Results for lead-doped crystals: maximum atomic spin moment, maximum gap near the Fermi level, change in volume per atom and distance to the site's neighbours

Calculated values of maximum atomic spin moment, maximum gap near the Fermi level, change in volume per atom and distance to the site's neighbours are given below for 14 lead-doped crystals. All were obtained with r2SCAN in the unnamed plane-wave code.

```
crystal     crystal structure                      defect  max. spin moment of an atom (μB)  max. gap near the Fermi level (eV)  change in volume (%)  mean distance to neighbours (Å)
La2O3                   P-3m1  Pb-doped, cell of 45 atoms                             0.152                                 3.0                 -0.05                             2.59
SrCaSb                 I4/mmm  Pb-doped, cell of 30 atoms                             0.030                                 0.2                  0.16                             3.41
LaBi2IO4               P4/mmm  Pb-doped, cell of 32 atoms                             0.115                                 1.7                  1.26                             2.38
ScAlGaInO6                 R3  Pb-doped, cell of 40 atoms                             0.164                                 1.5                  1.43                             2.32
LiTaO3                    R3c  Pb-doped, cell of 40 atoms                             0.146                                 3.1                  1.69                             2.14
ScN               zinc blende  Pb-doped, cell of 32 atoms                             0.158                                 1.7                  2.02                             2.35
SrSc2O4                  Cmcm  Pb-doped, cell of 42 atoms                             0.188                                 1.4                  2.25                             2.33
Al8SbAs7                   C2  Pb-doped, cell of 32 atoms                             0.103                                 0.8                  2.37                             2.81
Cs4AgAu3O4               Fmm2  Pb-doped, cell of 36 atoms                             0.049                                 1.1                  2.45                             2.21
Ga2Ag2TeS3                 C2  Pb-doped, cell of 32 atoms                             0.155                                 0.8                  2.98                             2.76
Al2O3                    C2/m  Pb-doped, cell of 40 atoms                             0.185                                 2.7                  4.28                             2.12
GaCuO2                 Pna2_1  Pb-doped, cell of 32 atoms                             0.373                                 0.7                  4.36                             2.62
ScVO4                  I4_1/a  Pb-doped, cell of 24 atoms                             0.221                                 2.4                  4.94                             2.06
YAlO3                    Pnma  Pb-doped, cell of 40 atoms                             0.220                                 2.6                  6.35                             2.22
```

Crystals with a larger distance to the site's neighbours tend to have a smaller maximum gap near the Fermi level, though not without exceptions. One departure from this is found for Pb-doped La2O3 compared with Pb-doped Cs4AgAu3O4. The distance to the site's neighbours is larger for Pb-doped La2O3 (2.59 Å against 2.21 Å), but the maximum gap near the Fermi level is larger (3.0 eV against 1.1 eV).

The 10 crystals that contain oxygen have a mean maximum gap near the Fermi level of 2.0 eV, the others one of 0.9 eV. Although the distance to the site's neighbours is almost equal for Pb-doped Cs4AgAu3O4 and Pb-doped YAlO3 (2.21 Å against 2.22 Å), the maximum gap near the Fermi level differs clearly, at 1.1 eV and 2.6 eV.